# Calculated elastic constant C11, longitudinal speed of sound, formation energy and transverse speed of sound of crystals that contain lithium

Calculations with PBE in GPAW 26.7.0 gave the elastic constant C11, longitudinal speed of sound, formation energy and transverse speed of sound shown here for 7 crystals that contain lithium.

| crystal | structure | C11 (GPa) | longitudinal speed of sound (km/s) | formation energy (eV/atom) | transverse speed of sound (km/s) |
|---|---|---|---|---|---|
| LiInS2 | I-42d | 49 | 4.27 | −0.9617 | 2.254 |
| LiGa2Ni | Heusler | 118 | 4.83 | −0.3785 | 2.661 |
| LiMg2Ag | Heusler | 62 | 4.69 | −0.2203 | 2.665 |
| LiMgSn | half-Heusler | 48 | 3.70 | −0.1065 | 1.859 |
| LiAl3 | I4/mmm | 122 | 7.03 | −0.0905 | 3.989 |
| NaLiSiH6 | F-43m | 59 | 7.02 | −0.0812 | 4.196 |
| LiCrRu2 | Heusler | 298 | 5.94 | 0.1095 | 2.918 |

Where the formation energy is higher, the transverse speed of sound is mostly higher as well. An exception is LiMgSn: its formation energy is higher than that of LiGa2Ni (−0.1065 eV/atom against −0.3785 eV/atom), but its transverse speed of sound is lower (1.859 km/s against 2.661 km/s). Of all entries, LiCrRu2 has the highest formation energy, 0.1095 eV/atom, and LiInS2 the lowest formation energy, −0.9617 eV/atom.